**Results for crystals of two elements: elastic constant C44, elastic constant C13 and volume per atom**

The table lists the elastic constant C44, elastic constant C13 and volume per atom of 10 crystals of two elements, calculated with HSE06 in the unnamed code.

```
crystal  structure  C44 (GPa)  C13 (GPa)  volume per atom (Å³)
TiO2        rutile     132.51        172                 10.30
HfO2        rutile     110.33        153                 12.58
CoSn        P6/mmm      81.48         71                 16.34
V2Co        I4/mcm      75.47        142                 12.17
RuSn2       I4/mcm      73.03         86                 19.26
Al3Co     P6_3/mmc      71.53         44                 13.63
Y2S3         P-3m1      41.83         58                 23.33
CuAg       WC type      26.68         65                 15.11
AuSn     NiAs type      26.48         56                 23.01
GeO2         I-42d      20.26         24                 16.56
```

The elastic constant C13 ranges from 24 GPa for GeO2 to 172 GPa for TiO2. In most cases, where the elastic constant C44 is higher, the elastic constant C13 is higher too. Al3Co and CuAg go against this tendency: Al3Co has the higher elastic constant C44 of the two (71.53 GPa against 26.68 GPa), yet its elastic constant C13, 44 GPa, is lower than that of CuAg, 65 GPa.